# Calculated gap between filled and empty levels and outward shift of the neighbours of point defects in crystals that contain silicon

The table lists the gap between filled and empty levels and outward shift of the neighbours of 13 point defects in crystals that contain silicon. All values were calculated with LDA in CP2K.

\begin{tabular}{lrrrr}
\hline
crystal & crystal structure & defect & gap between filled and empty levels (eV) & mean outward shift of neighbours (Å) \\
\hline
SiGe7 & P3m1 & Ge vacancy (site 3 of 7), cell of 31 atoms & 0.000 & -0.30 \\
Si3Ge5 & Pmm2 & Ge vacancy (site 3 of 4), +0.75\% biaxial strain in the (100) plane, cell of 31 atoms & 0.000 & -0.29 \\
SiGe3 & P3m1 & Ge vacancy (site 6 of 6), cell of 31 atoms & 0.000 & -0.25 \\
SiGe & C2/m & Si vacancy, −1\% biaxial strain in the (11-20) plane, cell of 35 atoms & 0.000 & -0.25 \\
Si4Ge3Sn & Pmm2 & Si vacancy (site 3 of 4), cell of 31 atoms & 0.000 & -0.24 \\
SiGe5N8 & I-4 & Si-on-Ge antisite (site 1 of 2), cell of 28 atoms & 2.793 & -0.08 \\
Si3Ge3N8 & R-3m & Si-on-Ge antisite, cell of 28 atoms & 1.822 & -0.06 \\
SiSe2 & Ibam & Se vacancy, cell of 47 atoms & 1.340 & -0.05 \\
Si2GeSn & Pmm2 & Si-on-Ge antisite, cell of 32 atoms & 0.191 & -0.03 \\
SiSnS4 & P-4m2 & Si-on-S antisite (next to 2 Si), cell of 24 atoms & 0.147 & -0.03 \\
SiGe9 & I-4 & Ge-on-Si antisite, cell of 40 atoms & 0.375 & 0.04 \\
Si2Ge3Sn & I-4m2 & Sn-on-Si antisite, +1\% biaxial strain in the (001) plane, cell of 54 atoms & 0.068 & 0.15 \\
CaTiSiO5 & C2/c & Ti-on-Si antisite, cell of 32 atoms & 3.163 & 0.15 \\
\hline
\end{tabular}

Crystals with a larger outward shift of the neighbours mostly have a larger gap between filled and empty levels. Compare the Sn-on-Si antisite in Si2Ge3Sn and the Si-on-Ge antisite in SiGe5N8. The Sn-on-Si antisite in Si2Ge3Sn has a larger outward shift of the neighbours, 0.15 Å against -0.08 Å. Yet its gap between filled and empty levels is smaller, 0.068 eV against 2.793 eV. The mean outward shift of the neighbours is -0.13 Å for the crystals that contain germanium. There are 10 of them. The mean for all other crystals is 0.02 Å.